This section reports the Debye temperature and volume per atom of 8 crystals of space group Imm2. The values were calculated with UPET, using PET-OMat-S.

```json
[
  {"crystal": "GaIn4Sb2P3", "elastic Debye temperature (K)": 247, "volume per atom (Å³)": 29.0},
  {"crystal": "GaIn4As2P3", "elastic Debye temperature (K)": 280, "volume per atom (Å³)": 26.5},
  {"crystal": "SrEuSiGe3", "elastic Debye temperature (K)": 230, "volume per atom (Å³)": 24.3},
  {"crystal": "Au2GeTe3", "elastic Debye temperature (K)": 136, "volume per atom (Å³)": 31.4},
  {"crystal": "Si2Ge2SnC", "elastic Debye temperature (K)": 419, "volume per atom (Å³)": 19.7},
  {"crystal": "Li3CoNi5Ge3", "elastic Debye temperature (K)": 334, "volume per atom (Å³)": 11.3},
  {"crystal": "GaIn4Bi2P3", "elastic Debye temperature (K)": 192, "volume per atom (Å³)": 30.2},
  {"crystal": "InFe6Pb5", "elastic Debye temperature (K)": 200, "volume per atom (Å³)": 19.8}
]
```

An inverse relation between Debye temperature and volume per atom is observed: a higher Debye temperature mostly goes with a smaller volume per atom. Compare GaIn4Sb2P3 and InFe6Pb5: the Debye temperature is higher for GaIn4Sb2P3 (247 K against 200 K), whereas the volume per atom of GaIn4Sb2P3 is larger (29.0 Å³ against 19.8 Å³). This does not follow the tendency.